Listed below are the effective electron mass, lattice parameter a, effective hole mass and minimum direct gap of 11 crystals with the cubic perovskite structure. All values were obtained from r2SCAN calculations in VASP 6.6.1.

```
crystal,electron mass (mₑ),a (Å),hole mass (mₑ),minimum direct gap (eV)
NaGeI3,0.069,5.84,0.03,0.37
LuYO3,0.595,4.18,0.86,1.20
KPbBr3,0.223,5.92,0.17,2.04
HfSnO3,0.263,4.11,0.41,2.13
KPbCl3,0.281,5.65,0.21,2.46
CsBaH3,0.509,5.18,0.77,2.55
BaLiH3,0.409,4.00,0.39,3.18
CsCaH3,0.466,4.61,0.93,3.63
YGaO3,0.510,3.80,0.82,3.99
YBO3,0.460,3.46,0.72,4.01
YAlO3,0.468,3.68,0.75,4.04
```

Among the listed crystals, the effective hole mass is largest for CsCaH3 (0.93 mₑ) and smallest for NaGeI3 (0.03 mₑ). A larger effective hole mass is mostly accompanied by a larger effective electron mass in this table. Compared with CsBaH3, CsCaH3 has a larger effective hole mass (0.93 mₑ against 0.77 mₑ) and nevertheless a smaller effective electron mass (0.466 mₑ against 0.509 mₑ). The 4 crystals that contain yttrium have a mean effective hole mass of 0.79 mₑ, compared with 0.42 mₑ for the others. Along YBO3 0.72 mₑ, YAlO3 0.75 mₑ, YGaO3 0.82 mₑ, where only one element changes, going down its group, the effective hole mass increases monotonically.